# Calculated effective electron masses of crystals of space group P-3m1

Calculations with PBE in FLEUR gave effective electron masses for 12 crystals of space group P-3m1. The results are listed below. The mean atomic mass follows directly from the formula. It was not calculated. The calculations say nothing about whether each crystal can be made. Some of them exist only on paper.

<table>
<tr><th>crystal</th><th>mean atomic mass (u)</th><th>electron mass (mₑ)</th></tr>
<tr><td>Na2AlGaO4</td><td>26</td><td>0.29</td></tr>
<tr><td>Na2GaCoO4</td><td>30</td><td>1.89</td></tr>
<tr><td>NaAlGaAgO4</td><td>36</td><td>0.38</td></tr>
<tr><td>Sc2GaInO6</td><td>37</td><td>0.29</td></tr>
<tr><td>AlInCu2O4</td><td>42</td><td>0.52</td></tr>
<tr><td>GaInCu2O4</td><td>47</td><td>0.45</td></tr>
<tr><td>Y2GaN3</td><td>48</td><td>0.34</td></tr>
<tr><td>YScInN3</td><td>48</td><td>0.49</td></tr>
<tr><td>Y2InN3</td><td>56</td><td>0.43</td></tr>
<tr><td>MnCdS2</td><td>58</td><td>0.84</td></tr>
<tr><td>Ag3Br2Cl</td><td>86</td><td>0.21</td></tr>
<tr><td>TlAu3O2</td><td>138</td><td>0.45</td></tr>
</table>

- The effective electron mass is largest for Na2GaCoO4 (1.89 mₑ) and smallest for Ag3Br2Cl (0.21 mₑ).
- The effective electron mass and the mean atomic mass show no clear relation in this table.
- For the 3 crystals that contain sodium, the effective electron mass averages 0.85 mₑ. For the remaining crystals it averages 0.45 mₑ.